Density and mean nearest-neighbour distance across crystals of three elements

The values in this table are density and mean nearest-neighbour distance for 9 crystals of three elements, calculated in SevenNet at the SevenNet-l3i5 level.

| crystal | density (g/cm³) | mean nearest-neighbour distance (Å) |
|---|---|---|
| Na3NbS4 (P-43m) | 1.5 | 2.5008 |
| CaSbO3 (cubic perovskite) | 4.8 | 2.2565 |
| RbCd4As3 (R-3m) | 5.5 | 2.8254 |
| Sn3PbTe4 (Pm-3m) | 6.6 | 3.2266 |
| TaNb3O8 (Cmmm) | 6.6 | 2.0224 |
| FeAsSe (P2_1/c) | 7.3 | 2.3443 |
| CaOsO3 (I4/mcm) | 7.8 | 2.0696 |
| Hf4C3N (R-3m) | 12.8 | 2.2851 |
| InAgAu4 (R3) | 14.9 | 2.9476 |

The mean nearest-neighbour distance does not say much about the density here. The two do not follow any clear pattern. CaSbO3 and Hf4C3N almost match in mean nearest-neighbour distance (2.2565 Å, 2.2851 Å), and still the density separates them clearly (4.8 g/cm³, 12.8 g/cm³). Of all the entries, InAgAu4 comes out with the highest density (14.9 g/cm³) and Na3NbS4 with the lowest (1.5 g/cm³).